# Calculated ionisation energy, electron affinity and minimum direct gap of films that contain cadmium

This table collects ionisation energy, electron affinity and minimum direct gap for 7 films that contain cadmium, all obtained from PBE+D4 calculations in CP2K. The crystal structures were relaxed beforehand with a different method, PBE.

```
crystal,crystal structure,film,ionisation energy (eV),electron affinity (eV),minimum direct gap (eV)
BaCd2Sb2(11-20),P-3m1,9.7 Å,3.79,3.111,0.7
Cd5Te2S3(100),I-4m2,8.8 Å,5.28,4.127,1.1
ZnCdO2(11-20),P3m1,5.2 Å,5.82,4.669,1.2
ZnCdHg2S4(010),Cm,4.1 Å,5.88,4.151,1.7
HgCdSe2(11-20),P3m1,8.8 Å,5.60,4.440,1.2
CdAs(001),Pbca,4.1 Å,4.51,3.391,1.3
Cd3Br4F2(100),I4/mmm,12.2 Å,7.07,5.282,1.8
```

The minimum direct gap and the ionisation energy tend to rise together. Where the minimum direct gap is larger, the ionisation energy is mostly higher. The tendency does not hold for CdAs(001) and ZnCdO2(11-20). Although CdAs(001) has the larger minimum direct gap, 1.3 eV against 1.2 eV, its ionisation energy of 4.51 eV is lower than the 5.82 eV of ZnCdO2(11-20).